Crystals that contain oxygen: band gap, static permittivity, refractive index and density

Set out below are the band gap, static permittivity, refractive index and density of 6 crystals that contain oxygen. Every value was calculated with VASP 6.6.1, using PBEsol.

```
crystal    structure  band gap (eV)  static relative permittivity  long-wavelength refractive index  density (g/cm³)
LuH3O3          P6_3          3.781                            20                               1.9              6.7
SrMo2PbO8        I-4          2.897                            18                               2.1              5.8
PbSbAsO6        P312          1.967                            17                               2.1              6.7
LaClO         P4/nmm          3.960                            15                               2.1              5.6
ScHO2           Pnma          4.678                            14                               2.0              3.3
Si2SnO6         C2/c          3.228                             7                               1.8              4.1
```

Taken as a whole, the table shows the density increasing with the static permittivity, albeit not in every case. Compare SrMo2PbO8 with PbSbAsO6: the static permittivity is higher for SrMo2PbO8 (18, against 17), whereas the density is lower (5.8 g/cm³, against 6.7 g/cm³).